## Computed values for single layers: in-plane Young's modulus, mean nearest-neighbour distance and ionisation energy

This table collects the calculated in-plane Young's modulus, mean nearest-neighbour distance and ionisation energy of 11 single layers. All values come from r2SCAN calculations carried out in VASP.

```
crystal,in-plane Young's modulus (N/m),mean nearest-neighbour distance (Å),ionisation energy (eV)
ZrS2,79,2.5697,6.80
AgBr,8,2.7412,6.71
Sc2Ge2S5,161,2.5971,6.16
HfSe2,75,2.6698,5.94
PdS2,66,2.1665,5.71
WSeS,136,2.4489,5.57
SnBi2Te4,78,3.1068,5.26
Sb,36,2.8696,5.11
Tl2Se,12,3.0242,4.41
Bi,27,3.0181,4.35
Cs2Se,8,3.5361,2.43
```

There is a general tendency for a higher ionisation energy to be accompanied by a smaller mean nearest-neighbour distance. Compare AgBr with WSeS: the ionisation energy is 6.71 eV for AgBr and 5.57 eV for WSeS, so higher for AgBr, whereas the mean nearest-neighbour distance of AgBr, 2.7412 Å, is larger than that of WSeS, 2.4489 Å. The highest ionisation energy in the table belongs to ZrS2, at 6.80 eV, and the lowest to Cs2Se, at 2.43 eV.